# Lattice parameters a of crystals of space group P-43m that contain nitrogen

For this exercise I calculated the lattice parameters a of 9 crystals of space group P-43m that contain nitrogen with GFN1-xTB, running tblite, and collected the results in the table below. The mean atomic mass in the table is not a result of the calculations. It follows from the formula alone.

```
crystal  a (Å)  mean atomic mass (u)
In4As3N   5.82                  87.3
In4P3N    5.79                  70.8
Ga4As3N   5.51                  64.7
Al4As3N   5.33                  43.3
Ga3SbN4   4.77                  48.4
B4As3N    4.48                  35.3
B4SbN3    4.11                  25.9
InB3N4    4.03                  25.4
B4PN3     3.89                  14.5
```

- Crystals with a higher mean atomic mass mostly have a larger lattice parameter a as well.
- Among the exceptions I count Ga3SbN4 and Al4As3N. Here the crystal with the higher mean atomic mass, Ga3SbN4 (48.4 u against 43.3 u), has the smaller lattice parameter a (4.77 Å against 5.33 Å).
- The largest lattice parameter a in the table belongs to In4As3N (5.82 Å), the smallest to B4PN3 (3.89 Å).
- I find a steady rise in the lattice parameter a along B4As3N 4.48 Å, Al4As3N 5.33 Å, Ga4As3N 5.51 Å, In4As3N 5.82 Å, a series in which just one element moves down a group.
- The 4 crystals that contain boron have a mean lattice parameter a of 4.13 Å. For the others the mean is 5.44 Å.